Computed electron affinity, surface energy, mean nearest-neighbour distance and minimum direct gap for a set of films with (10-10) faces

For 7 films with (10-10) faces I computed the electron affinity, surface energy, mean nearest-neighbour distance and minimum direct gap with WC in SIESTA 5.4.2. The table gives the results.

```
crystal	crystal structure	film	electron affinity (eV)	surface energy (J/m²)	mean nearest-neighbour distance (Å)	minimum direct gap (eV)
CdSn2Te3(10-10)	P-3m1	15.5 Å	4.20	0.435	2.98	0.509
CdSe(10-10)	wurtzite	11.2 Å	4.45	0.342	2.60	1.290
HgS(10-10)	wurtzite	10.8 Å	4.71	0.280	2.50	0.785
CdS(10-10)	P6_3mc	3.6 Å	3.73	0.381	2.46	2.110
ZnS(10-10)	wurtzite	6.6 Å	3.36	0.538	2.27	2.635
Na2LiF3(10-10)	P-3m1	5.5 Å	1.28	0.703	2.04	5.940
ZnSnF6(10-10)	R-3	7.6 Å	6.24	0.766	1.96	1.731
```

The largest electron affinity I found is that of ZnSnF6(10-10) (6.24 eV). The smallest electron affinity is that of Na2LiF3(10-10) (1.28 eV). In general, where the electron affinity is larger, the minimum direct gap tends to be smaller. Compared with CdSn2Te3(10-10), ZnSnF6(10-10) has a larger electron affinity (6.24 eV against 4.20 eV) and still a minimum direct gap that is larger (1.731 eV against 0.509 eV).